# A table of gap between filled and empty levels and maximum atomic spin moment for point defects in crystals that contain oxygen

The gap between filled and empty levels and maximum atomic spin moment of 12 point defects in crystals that contain oxygen were calculated with r2SCAN+rVV10 in the unnamed plane-wave code, and the results are collected in the following table. The calculations were done on structures relaxed beforehand with a separate method, r2SCAN.

| crystal | crystal structure | defect | gap between filled and empty levels (eV) | max. spin moment of an atom (μB) |
|---|---|---|---|---|
| MgO | wurtzite | 4.17% N | 1.4 | 0.6 |
| LiCr3O8 | Pnnm | O interstitial, cell of 49 atoms | 1.3 | 2.3 |
| Na2NiO2 | Immm | Cu-doped, cell of 35 atoms | 1.0 | 0.6 |
| BiVO4 | I4_1/a | far pair of Cl dopants, cell of 24 atoms | 0.9 | 0.7 |
| Ni2SiO4 | spinel | Se-doped, cell of 28 atoms | 0.8 | 1.7 |
| Ba2LaRuO6 | P-1 | Co-doped, cell of 40 atoms | 0.2 | 1.8 |
| In2O3 | Pbca | In vacancy (site 1 of 2), cell of 39 atoms | 0.1 | 0.8 |
| Ag2SO3 | P2_1/c | Ga-doped, cell of 48 atoms | 0.1 | 0.2 |
| ZnAl3GaCdO8 | R3m | Al vacancy, cell of 27 atoms | 0.0 | 0.5 |
| AlCuO2 | P6_3/mmc | Br-doped, cell of 32 atoms | 0.0 | 0.2 |
| Mg2ZnO3 | P2/m | Li-doped, cell of 48 atoms | 0.0 | 0.1 |
| GaInCu2O4 | Pmma | Hg-doped, cell of 32 atoms | 0.0 | 0.1 |

The maximum atomic spin moment and the gap between filled and empty levels tend to rise together: where the maximum atomic spin moment is larger, the gap between filled and empty levels is usually larger too. A case that runs against it is Co-doped Ba2LaRuO6, whose maximum atomic spin moment of 1.8 μB exceeds the 0.6 μB of MgO with 4.17% N, while its gap between filled and empty levels of 0.2 eV is smaller than the value for MgO with 4.17% N, 1.4 eV. A second exception appears when the In vacancy in In2O3 is compared with Cu-doped Na2NiO2. The In vacancy in In2O3 has the larger maximum atomic spin moment (0.8 μB against 0.6 μB), yet its gap between filled and empty levels of 0.1 eV is smaller than the 1.0 eV found for Cu-doped Na2NiO2.